## Point defects in crystals that contain gallium compared by density of states near the Fermi level, maximum shift of a host atom and outward shift of the neighbours

Below you'll find density of states near the Fermi level, maximum shift of a host atom and outward shift of the neighbours for 8 point defects in crystals that contain gallium. These are calculated values (PBE, run in VASP 6.6.1).

| crystal | crystal structure | defect | DOS within 0.4 eV of the Fermi level (states/eV per atom) | max. shift of a host atom (Å) | mean outward shift of neighbours (Å) |
|---|---|---|---|---|---|
| AlGa5P2N4 | P3m1 | Al-on-P antisite (next to 4 Ga), cell of 36 atoms | 0.104 | 0.202 | 0.05 |
| Ga2PN | P3m1 | Ga vacancy (next to 1 N), cell of 35 atoms | 0.124 | 0.493 | 0.13 |
| Ga4AsPN2 | P3m1 | N vacancy (site 2 of 2), cell of 31 atoms | 0.134 | 0.646 | -0.09 |
| Al2Ga2AsN3 | P3m1 | Ga-on-Al antisite (4-fold site), cell of 32 atoms | 0.169 | 0.139 | 0.06 |
| GaBi | zinc blende | Bi-on-Ga antisite, cell of 32 atoms | 0.190 | 0.277 | 0.28 |
| GaSb | I-4m2 | Sb vacancy, cell of 31 atoms | 0.446 | 0.189 | -0.10 |
| GaPt6Sn | P4/mmm | Pt vacancy (next to 8 Pt and 4 Sn), cell of 31 atoms | 0.485 | 0.119 | -0.05 |
| Zr2Ga | I4/mcm | Ga vacancy, cell of 23 atoms | 1.034 | 0.044 | 0.00 |

The largest maximum shift of a host atom here belongs to the N vacancy in Ga4AsPN2, at 0.646 Å. The smallest maximum shift of a host atom belongs to the Ga vacancy in Zr2Ga, at 0.044 Å. Crystals with a larger maximum shift of a host atom mostly have a lower density of states near the Fermi level, though not in every case. A case that breaks the pattern is the N vacancy in Ga4AsPN2. Its maximum shift of a host atom is larger than that of the Al-on-P antisite in AlGa5P2N4 (0.646 Å vs. 0.202 Å), and still its density of states near the Fermi level is higher, 0.134 states/eV per atom against 0.104 states/eV per atom for the Al-on-P antisite in AlGa5P2N4.